**On the volume per atom and elastic constant C13 of crystals that contain tin**

We calculated the volume per atom and elastic constant C13 of 10 crystals that contain tin with PET-OMat-S+D3(BJ), running UPET 0.3.1, and the values are set out in the table below.

```
crystal,structure,volume per atom (Å³),C13 (GPa)
ZnSnSe2,R3m,26.9,10
ZrSn2Se2S4,P3m1,23.2,16
MgCdSn2As4,I-4,27.9,43
VSnS4,P3m1,19.9,12
TiSn2S6,P-3m1,21.4,13
GeSn3Se6S2,P-3m1,24.0,20
SnPbCl6,R3,29.4,6
Sn3SeS5,R3,23.2,12
ZrHfSn3Se5S5,P3m1,23.8,13
Sn3Se5S,R3,25.3,19
```

The volume per atom and the elastic constant C13 did not show any clear connection here. The elastic constant C13 ranged from 6 GPa for SnPbCl6 to 43 GPa for MgCdSn2As4.